Minimum direct gaps computed for crystals that contain magnesium

This table lists the minimum direct gaps of 6 crystals that contain magnesium, calculated with B3LYP in VASP. Structural relaxation was carried out separately, with PBEsol, before the properties were computed. The column of mean atomic mass is computed from composition, not from the calculations.

```
crystal    structure  minimum direct gap (eV)  mean atomic mass (u)
Mg2SiO4        I-42d                    7.007                    20
MgO         wurtzite                    5.593                    20
Mg2FeH6        Fm-3m                    4.583                    12
MgZnCd2O4         Cm                    2.277                    47
MgGeN2          P3m1                    1.756                    31
MgPb2Se3       P-3m1                    1.531                   113
```

A larger minimum direct gap goes, for most of the crystals, with a lower mean atomic mass. The tendency does not hold for Mg2SiO4 and Mg2FeH6. Although the minimum direct gap of Mg2SiO4 is larger (7.007 eV compared with 4.583 eV), its mean atomic mass, 20 u, is higher than that of Mg2FeH6, 12 u. Within the table, the minimum direct gap is largest for Mg2SiO4, at 7.007 eV, and smallest for MgPb2Se3, at 1.531 eV. The mean minimum direct gap is 4.959 eV for the 3 crystals that contain oxygen and 2.623 eV for the rest of the table.